My calculations with r2SCAN in VASP 6.6.1 gave the density of states near the Fermi level and defect formation energy of the 10 point defects in crystals that contain magnesium shown in the table.

| crystal | crystal structure | defect | DOS within 0.4 eV of the Fermi level (states/eV per atom) | defect formation energy (eV) |
|---|---|---|---|---|
| Mg14AgSb | P-6m2 | Mg interstitial, cell of 33 atoms | 0.348 | 1.4 |
| YMg | P-6m2 | Mg-on-Y antisite (next to 12 Y), cell of 24 atoms | 1.050 | −0.1 |
| Mg3Sn | P6_3/mmc | Sn-on-Mg antisite, cell of 24 atoms | 0.366 | 0.1 |
| MgAl2Cu | Cmcm | Al interstitial, cell of 33 atoms | 0.240 | 2.0 |
| Mg7Zn | P-6m2 | Mg vacancy (site 3 of 3), cell of 71 atoms | 0.333 | 0.9 |
| MgAu | CsCl type | Au-on-Mg antisite, cell of 32 atoms | 0.253 | 2.2 |
| CaMg2 | P6_3/mmc | Ca-on-Mg antisite (12-fold site), cell of 36 atoms | 0.623 | 0.9 |
| MgCu2 | cubic Laves | Mg-on-Cu antisite, cell of 24 atoms | 0.368 | 0.9 |
| MgCuSi | P-62m | Si vacancy (next to 6 Cu and 3 Mg), cell of 26 atoms | 0.345 | 0.3 |
| MgHfB4 | Pmmm | H interstitial, cell of 25 atoms | 0.177 | 1.1 |

In general I found that a higher defect formation energy goes together with a lower density of states near the Fermi level, but not in every case. An example that breaks the pattern is the Mg interstitial in Mg14AgSb compared with the Mg vacancy in Mg7Zn. Its defect formation energy (1.4 eV) is higher than that of the Mg vacancy in Mg7Zn (0.9 eV), and still its density of states near the Fermi level (0.348 states/eV per atom) is higher than the 0.333 states/eV per atom of the Mg vacancy in Mg7Zn. I found the highest density of states near the Fermi level for the Mg-on-Y antisite in YMg, at 1.050 states/eV per atom, while the lowest belongs to the H interstitial in MgHfB4, at 0.177 states/eV per atom.

The defects are neutral, and their energies are for atoms exchanged with the pure elements.